Using Quantum ESPRESSO and PBE, we obtained the minimum direct gap, maximum zone-centre phonon frequency without LO shift and mean nearest-neighbour distance of 14 crystals that contain antimony, listed in the table that follows.

```
crystal        structure  minimum direct gap (eV)  max. phonon at Γ, no LO shift (cm⁻¹)  mean nearest-neighbour distance (Å)
Cs3Sb2I9           P-3m1                      1.6                                157.61                                 3.27
LiSbTeSe            P3m1                      1.0                                252.77                                 2.91
ZrCoSb      half-Heusler                      1.7                                228.03                                 2.64
Al4Sb3As           P-43m                      0.9                                341.82                                 2.59
Al2SbAs             P3m1                      0.3                                344.23                                 2.54
Al2GaSbAs2         I-4m2                      0.8                                356.28                                 2.53
VFeSb       half-Heusler                      0.9                                272.35                                 2.51
AlGaSbP             Pmm2                      0.3                                382.05                                 2.49
Al2SbP              P3m1                      0.2                                402.05                                 2.47
SbF3               Fm-3m                      3.4                                336.98                                 2.47
AlGaSbP              R3m                      0.3                                363.67                                 2.47
BSb          zinc blende                      2.5                                582.26                                 2.28
ScSbO4              Cmmm                      1.4                                721.96                                 2.02
BSbO4             P6_422                      2.2                               1031.26                                 1.54
```

Looking at the maximum zone-centre phonon frequency without LO shift, the largest value belongs to BSbO4 (1031.26 cm⁻¹) and the smallest to Cs3Sb2I9 (157.61 cm⁻¹). Crystals with a larger mean nearest-neighbour distance tend to have a lower maximum zone-centre phonon frequency without LO shift, though not necessarily without exceptions. The trend does not hold for Al2GaSbAs2 and SbF3. Although the mean nearest-neighbour distance of Al2GaSbAs2 is larger (2.53 Å versus 2.47 Å), its maximum zone-centre phonon frequency without LO shift (356.28 cm⁻¹) is higher than that of SbF3 (336.98 cm⁻¹).